Listed here are 12 films with (010) faces with their ionisation energy, electron affinity and band gap. All values were calculated with LDA in SIESTA. Geometries come from an earlier relaxation with r2SCAN.

\begin{tabular}{lrrrrr}
\hline
crystal & crystal structure & film & ionisation energy (eV) & electron affinity (eV) & band gap (eV) \\
\hline
Au2O3(010) & Fdd2 & 9.6 Å & 6.91 & 6.704 & 0.2 \\
Na2CuF4(010) & P2\_1/c & 13.8 Å & 5.36 & 4.847 & 0.5 \\
CdSb(010) & Pbca & 8.3 Å & 4.66 & 4.010 & 0.6 \\
Cd2Pb3Se5(010) & C2/m & 9.0 Å & 4.91 & 4.015 & 0.9 \\
TlAgTe(010) & Pnma & 9.7 Å & 4.63 & 3.700 & 0.9 \\
CuAsS(010) & Pnma & 5.6 Å & 5.14 & 4.202 & 0.9 \\
Li3AlGa2Se3S3(010) & Cm & 16.5 Å & 5.48 & 4.391 & 1.1 \\
Cd5HgS6(010) & Cm & 18.9 Å & 5.89 & 4.797 & 1.1 \\
SnPb4S5(010) & Immm & 11.6 Å & 4.48 & 3.372 & 1.1 \\
Ag2SO4(010) & Fddd & 14.2 Å & 6.29 & 5.092 & 1.2 \\
Nb2O5(010) & Pmmn & 12.9 Å & 6.02 & 4.790 & 1.2 \\
MgCd4Te4S(010) & Cm & 4.6 Å & 5.86 & 3.530 & 2.3 \\
\hline
\end{tabular}

On the whole, the electron affinity follows the ionisation energy, with a higher ionisation energy usually accompanied by a larger electron affinity. This does not hold for MgCd4Te4S(010) and Cd2Pb3Se5(010). The ionisation energy of MgCd4Te4S(010) is higher (5.86 eV against 4.91 eV), while its electron affinity is smaller (3.530 eV against 4.015 eV).

At 6.704 eV, the electron affinity of Au2O3(010) is the largest in the table, while SnPb4S5(010) has the smallest, 3.372 eV. Taking only the 3 crystals that contain oxygen, the mean electron affinity comes to 5.529 eV. The remaining crystals give 4.096 eV.